Maximum zone-centre phonon frequency without LO shift and density of crystals of three elements

For 14 crystals of three elements I computed the maximum zone-centre phonon frequency without LO shift and density with MACE-MPA-0+D3(BJ) in MACE, and the results are collected in the table below.

| crystal | structure | max. phonon at Γ, no LO shift (cm⁻¹) | density (g/cm³) |
|---|---|---|---|
| MgZn3S4 | P3m1 | 367 | 3.577 |
| YAlO3 | R3m | 737 | 4.455 |
| AlAgS2 | P3m1 | 410 | 4.571 |
| HfTiS4 | P-3m1 | 350 | 4.843 |
| Sb4S3O3 | C2 | 575 | 4.955 |
| LiSbSe2 | P4/nmm | 247 | 5.073 |
| InCuBr4 | C2/m | 197 | 5.199 |
| Ge2SnN4 | P2_1/m | 798 | 5.482 |
| VCu3Se4 | P-43m | 317 | 5.589 |
| ZrGeO4 | P4/nbm | 748 | 5.965 |
| HgCdTe2 | P3m1 | 137 | 6.711 |
| Gd2SO2 | I4/mmm | 530 | 7.396 |
| HfGeO4 | P2_12_12 | 756 | 8.125 |
| LuNbO4 | P-4m2 | 647 | 8.304 |

The density is highest for LuNbO4, at 8.304 g/cm³, and lowest for MgZn3S4, at 3.577 g/cm³. There is no obvious connection between the density and the maximum zone-centre phonon frequency without LO shift across these crystals. Taking only the 6 crystals that contain oxygen, the average density is 6.533 g/cm³, compared with 5.131 g/cm³ for those that do not.